The table lists the formation energy, density of states near the Fermi level and density of 19 crystals of space group P4/mmm, calculated with LDA in VASP.

| crystal | formation energy (eV/atom) | DOS within 0.2 eV of the Fermi level (states/eV per atom) | density (g/cm³) |
|---|---|---|---|
| ZnCr6GeC2 | 0.054 | 1.02 | 7.3 |
| Mg4Sb2Se | -0.358 | 0.38 | 3.9 |
| Cr5Mo3 | 0.087 | 0.69 | 9.1 |
| TaPb2BiO6 | -1.798 | 0.22 | 10.2 |
| Mn5Mo3 | 0.154 | 1.55 | 9.6 |
| TiRuSi2 | -0.510 | 0.58 | 6.5 |
| MgCdTeSe | -0.665 | 0.16 | 6.1 |
| LiInO | -1.359 | 0.15 | 6.0 |
| SrCuO2 | -2.071 | 0.17 | 6.1 |
| Pt5SiSb | -0.427 | 0.46 | 17.0 |
| Ta5Mo3 | -0.162 | 0.80 | 15.2 |
| Pd4SiGe | -0.570 | 0.30 | 9.5 |
| MgNbPt2 | -0.791 | 0.38 | 13.7 |
| HfZn6W | -0.083 | 0.29 | 11.0 |
| Sr2TaSnO6 | -2.886 | 0.39 | 7.2 |
| WMoO6 | -2.353 | 0.09 | 5.8 |
| BaNaTa2O6 | -3.182 | 0.16 | 8.1 |
| NbZnAu6 | -0.026 | 0.47 | 16.8 |
| Na2AlTlCl6 | -1.309 | 0.08 | 2.8 |

The density of states near the Fermi level was highest for Mn5Mo3, with 1.55 states/eV per atom, and lowest for Na2AlTlCl6, with 0.08 states/eV per atom. Crystals with a higher density of states near the Fermi level mostly had a higher formation energy as well. An exception appeared between Sr2TaSnO6 and MgCdTeSe. The density of states near the Fermi level was 0.39 states/eV per atom for Sr2TaSnO6 and 0.16 states/eV per atom for MgCdTeSe, but the formation energy was -2.886 eV/atom and -0.665 eV/atom, so the formation energy of Sr2TaSnO6 was lower. A further departure was recorded for TiRuSi2 relative to HfZn6W. Its density of states near the Fermi level was higher (0.58 states/eV per atom against 0.29 states/eV per atom), and its formation energy was nevertheless lower (-0.510 eV/atom against -0.083 eV/atom). The mean density of states near the Fermi level was 0.78 states/eV per atom for the 4 crystals that contain molybdenum and 0.35 states/eV per atom for all other entries.